Listed here are 14 crystals that contain tantalum together with their maximum zone-centre phonon frequency without LO shift, c-axis phonon-limited resistivity at 300 K and minimum optical phonon frequency, which were computed with r2SCAN using the unnamed plane-wave code.

| crystal | structure | max. phonon at Γ, no LO shift (cm⁻¹) | c-axis phonon-limited resistivity at 300 K (μΩ cm) | min. optical phonon at Γ (cm⁻¹) |
|---|---|---|---|---|
| TaW2 | P-3m1 | 192.76 | 4.38 | 152.90 |
| TaMo2 | P-3m1 | 230.54 | 4.53 | 166.15 |
| TiTaGe2 | P4/mmm | 283.19 | 40.48 | 71.40 |
| TaAlNiCu | P4mm | 312.54 | 22.68 | 137.95 |
| TiTaAlMo | P4mm | 315.48 | 36.30 | 136.62 |
| TaAlCo2 | P4/mmm | 357.92 | 14.92 | 146.04 |
| TaAl2Rh | P4/mmm | 365.88 | 26.71 | 110.75 |
| Ta2Si | I4/mcm | 436.53 | 26.97 | 109.54 |
| HfTa2C3 | P-3m1 | 656.28 | 21.09 | 101.20 |
| TaVC2 | R3m | 658.98 | 32.65 | 128.52 |
| Ti2TaC2N | P-3m1 | 661.38 | 20.44 | 145.99 |
| TaNbCN | P3m1 | 676.25 | 61.59 | 102.56 |
| ZrTaC2 | R-3m | 697.39 | 16.22 | 143.33 |
| TaB2 | P6/mmm | 805.18 | 11.72 | 409.34 |

In general, a higher c-axis phonon-limited resistivity at 300 K goes along with a lower minimum optical phonon frequency in this set. This is not without exceptions. TiTaAlMo, whose c-axis phonon-limited resistivity at 300 K of 36.30 μΩ cm is higher than that of HfTa2C3 (21.09 μΩ cm), has a minimum optical phonon frequency of 136.62 cm⁻¹, which is higher than the 101.20 cm⁻¹ of HfTa2C3. At one end of the range stands TaNbCN, whose c-axis phonon-limited resistivity at 300 K of 61.59 μΩ cm is the highest in the table, and at the other end TaW2, with 4.38 μΩ cm.